The band gaps of 16 crystals that contain potassium in this table come from LDA calculations in GPAW. The crystal structures were relaxed beforehand with r2SCAN. The mean atomic mass follows directly from the composition and was not calculated.

```
crystal,band gap (eV),mean atomic mass (u)
K2PtBr4 (P4/mmm),1.3,84.7
KSnAs (P6_3mc),0.3,77.6
KHgCl3 (cubic perovskite),0.0,69.2
K2Ag4S3 (C2/m),0.0,67.3
K4HgP2 (R-3m),0.8,59.8
KSn2Cl5 (I4/mcm),2.8,56.7
K4ZnHgCl8 (Pm),2.9,50.4
KSrCl3 (P4/mbm),4.4,46.6
K2TeCl6 (P2_1/c),2.6,46.5
K2TaNbO6 (Amm2),2.0,44.8
KAs4BrO6 (P6/mmm),2.8,42.9
K3NaTe2O8 (P-3m1),2.5,37.4
KCl (rock salt),4.6,37.3
K3NaTeSeO8 (P3m1),2.8,33.9
K2SiF6 (Fm-3m),7.2,24.5
KCaCO3F (P-6m2),4.1,22.6
```

A smaller band gap is mostly found in crystals whose mean atomic mass is higher. Compare K4ZnHgCl8 and K3NaTe2O8: the mean atomic mass is higher for K4ZnHgCl8 (50.4 u, against 37.4 u), but the band gap is larger (2.9 eV, against 2.5 eV).